## Calculated formation energy and effective hole mass for crystals that contain aluminium

Below are formation energy and effective hole mass of 20 crystals that contain aluminium. All values were calculated with PBEsol using VASP.

| crystal | formation energy (eV/atom) | hole mass (mₑ) |
|---|---|---|
| ScAl2In3N6 (P31m) | -0.75 | 0.56 |
| Li2AlGaSe4 (Pc) | -0.97 | 0.48 |
| AlIn2N3 (Cmc2_1) | -0.52 | 0.29 |
| AlGa2In2As2P3 (Cm) | -0.31 | 0.16 |
| Al2In3BN6 (P31m) | -0.44 | 0.38 |
| Al5B2As7 (R3m) | -0.13 | 0.18 |
| Y3AlGa3InN8 (C222) | -0.82 | 0.47 |
| AlGaInAs3 (Pm) | -0.30 | 0.08 |
| AlGa3P4 (R3m) | -0.45 | 0.23 |
| AlGaSbN3 (Cc) | -0.46 | 1.13 |
| Al5GaIn2As8 (I-4m2) | -0.35 | 0.17 |
| Y2ScAlO6 (P4/mmm) | -3.22 | 0.82 |
| ScAl7N8 (Cm) | -1.52 | 3.97 |
| YbGdAl2O6 (P-3m1) | -3.36 | 1.18 |
| Al2GaIn2Sb5 (Imm2) | -0.09 | 0.06 |
| ScAlCu2O4 (P312) | -2.26 | 3.66 |
| Y2ScAl2In3N8 (Pm) | -0.89 | 0.67 |
| AlCd2AgS4 (Pmn2_1) | -0.69 | 0.54 |
| ScAl2Ga5O12 (R3) | -2.44 | 2.19 |
| Al4GaP5 (Cm) | -0.54 | 0.32 |

- The effective hole mass and the formation energy tend to move in opposite directions across the table.
- Compare AlGaSbN3 with Li2AlGaSe4: effective hole mass 1.13 mₑ and 0.48 mₑ, formation energy -0.46 eV/atom and -0.97 eV/atom. Here the larger effective hole mass comes with the higher formation energy.
- Mean formation energy: -2.82 eV/atom for the 4 entries that contain oxygen, -0.58 eV/atom for the rest.